### Basal-plane product of resistivity and mean free path and density of crystals that contain iridium, calculated values

This brief covers 6 crystals that contain iridium. Their basal-plane product of resistivity and mean free path and density, as listed in the table, were calculated with PBE in SIESTA 5.4.2.

\begin{tabular}{lrrr}
\hline
crystal & structure & basal-plane product of resistivity and mean free path (×10⁻¹⁶ Ω m²) & density (g/cm³) \\
\hline
CuIr & WC type & 5.88 & 15.65 \\
NbIr & P4/mmm & 5.78 & 14.71 \\
LiIr & WC type & 5.26 & 12.35 \\
IrRu & WC type & 5.16 & 17.19 \\
CuIr & P4/mmm & 4.00 & 15.79 \\
RhIr & P4/mmm & 3.63 & 17.19 \\
\hline
\end{tabular}

The basal-plane product of resistivity and mean free path ranges from 3.63 ×10⁻¹⁶ Ω m² for RhIr to 5.88 ×10⁻¹⁶ Ω m² for CuIr (WC type). Crystals with a higher density tend to have a smaller basal-plane product of resistivity and mean free path. CuIr (WC type) and LiIr run against this tendency. The density of CuIr (WC type) is higher (15.65 g/cm³ against 12.35 g/cm³), yet its basal-plane product of resistivity and mean free path is larger (5.88 ×10⁻¹⁶ Ω m² against 5.26 ×10⁻¹⁶ Ω m²). With density values of 15.65 g/cm³ and 15.79 g/cm³, CuIr (WC type) and CuIr (P4/mmm) are close in this respect. Their basal-plane product of resistivity and mean free path, however, is 5.88 ×10⁻¹⁶ Ω m² and 4.00 ×10⁻¹⁶ Ω m² respectively.